Calculations with PET-OMat-S, performed in UPET, provide the surface energy and mean nearest-neighbour distance of the 12 films that contain indium shown below.

\begin{tabular}{lrrrr}
\hline
crystal & crystal structure & film & surface energy (J/m²) & mean nearest-neighbour distance (Å) \\
\hline
In4As2PN(010) & Cm & 6.2 Å & 0.523 & 2.3811 \\
AlGa2In2P5(010) & Cm & 6.0 Å & 0.719 & 2.4003 \\
InN(11-20) & wurtzite & 5.3 Å & 1.304 & 2.1108 \\
ScInS3(10-10) & P6\_3/mmc & 3.6 Å & 0.353 & 2.5270 \\
ScInN2(100) & C2/m & 20.4 Å & 0.833 & 2.2594 \\
GaIn4Bi5(100) & I-4m2 & 4.8 Å & 0.224 & 2.8973 \\
In5As4P(100) & I-4 & 19.1 Å & 0.663 & 2.6372 \\
InSb(100) & I-4m2 & 9.0 Å & 0.307 & 3.0055 \\
In3SbP2(010) & Imm2 & 12.9 Å & 0.564 & 2.6199 \\
InTl(11-20) & R-3m & 10.4 Å & 0.276 & 3.2930 \\
LaInRh2Sb(100) & I4mm & 4.4 Å & 0.752 & 2.6209 \\
Al3In2Sb5(11-20) & R3m & 6.7 Å & 0.448 & 2.7230 \\
\hline
\end{tabular}

- Among these crystals, InTl(11-20) shows the largest mean nearest-neighbour distance (3.2930 Å), while InN(11-20) shows the smallest (2.1108 Å).
- As a rule, though with some exceptions, the mean nearest-neighbour distance is smaller for crystals whose surface energy is higher.
- The tendency does not hold for LaInRh2Sb(100) and In4As2PN(010): LaInRh2Sb(100) has the higher surface energy of the two, 0.752 J/m² against 0.523 J/m², but its mean nearest-neighbour distance, 2.6209 Å, is larger than that of In4As2PN(010), 2.3811 Å.